I used MACE with MACE-MPA-0 to calculate the density and mean nearest-neighbour distance of the 13 crystals that contain antimony in this table. I did not calculate the mean atomic mass. It is fixed by the formula of each crystal.

| crystal | structure | density (g/cm³) | mean atomic mass (u) | mean nearest-neighbour distance (Å) |
|---|---|---|---|---|
| AlGaIn2SbAs3 | Cm | 5.0 | 84 | 2.58 |
| AlIn3Sb4 | R3m | 5.2 | 107 | 2.79 |
| GaAlSb2 | Pmn2_1 | 4.7 | 85 | 2.68 |
| K3SbO4 | P-43n | 2.9 | 38 | 2.22 |
| Zn2GeSbP | P4mm | 5.3 | 71 | 2.66 |
| ScNbAlGaSb2 | Cm | 6.6 | 80 | 2.79 |
| Cu8SbAs3 | Amm2 | 7.9 | 71 | 2.54 |
| GaSbPN | Pm | 5.2 | 59 | 2.17 |
| AlGaSbAs | P3m1 | 4.6 | 73 | 2.55 |
| Al5Sb2As3 | R3m | 3.9 | 60 | 2.51 |
| Ba2BiSbO6 | C2/m | 7.1 | 70 | 2.21 |
| AlGa4In3Sb8 | P3m1 | 5.3 | 102 | 2.71 |
| SrMg2Sb2 | P-3m1 | 4.1 | 76 | 2.99 |

I see no clear relation between density and mean atomic mass in this table.